Using MACE with MACE-MPA-0, we obtained the maximum shift of a host atom and defect formation energy of 15 zinc interstitials, listed in the table below.

| crystal | crystal structure | defect | max. shift of a host atom (Å) | defect formation energy (eV) |
|---|---|---|---|---|
| Mg3ZnO4 | P-6m2 | Zn interstitial, cell of 33 atoms | 1.609 | 4.9 |
| ZnSe | I-4m2 | Zn interstitial, +1.2% biaxial strain in the (001) plane, cell of 33 atoms | 0.193 | 3.8 |
| MgZnO2 | Pmn2_1 | Zn interstitial, cell of 33 atoms | 1.057 | 3.7 |
| Ba2ZnO3 | C2/c | Zn interstitial, cell of 25 atoms | 0.433 | 3.3 |
| Zn4SiGeO8 | I-4 | Zn interstitial, cell of 29 atoms | 2.325 | 3.3 |
| MgZn5O6 | P3m1 | Zn interstitial, cell of 37 atoms | 0.649 | 3.3 |
| MgZnGe2O6 | R3 | Zn interstitial, cell of 41 atoms | 0.285 | 2.8 |
| ZnTe | zinc blende | Zn interstitial, cell of 33 atoms | 0.116 | 2.7 |
| HfZn4SiO8 | I-4 | Zn interstitial, cell of 29 atoms | 1.261 | 2.6 |
| ZnIn4CdO8 | F-43m | Zn interstitial, cell of 29 atoms | 1.315 | 2.3 |
| Zn3Cd2S5 | R3m | Zn interstitial, cell of 31 atoms | 0.172 | 2.2 |
| SrZnSbF | P4/nmm | Zn interstitial, cell of 33 atoms | 0.509 | 1.8 |
| Zn5CdO6 | P3m1 | Zn interstitial, cell of 37 atoms | 1.315 | 1.7 |
| MgZn2Te3 | Pmm2 | Zn interstitial, cell of 25 atoms | 0.205 | 1.6 |
| ZnCdO2 | P3m1 | Zn interstitial, cell of 37 atoms | 0.265 | 1.1 |

Sorting the crystals by defect formation energy gives no recognizable pattern in the maximum shift of a host atom. Crystals that contain cadmium (4 in the table) reach a mean defect formation energy of 1.8 eV, compared with 3.1 eV for the rest. Of all entries, the Zn interstitial in Mg3ZnO4 has the highest defect formation energy, 4.9 eV, and the Zn interstitial in ZnCdO2 the lowest, 1.1 eV.

The pure elements serve as the source and sink of atoms for the defect energies, and the defects carry no charge.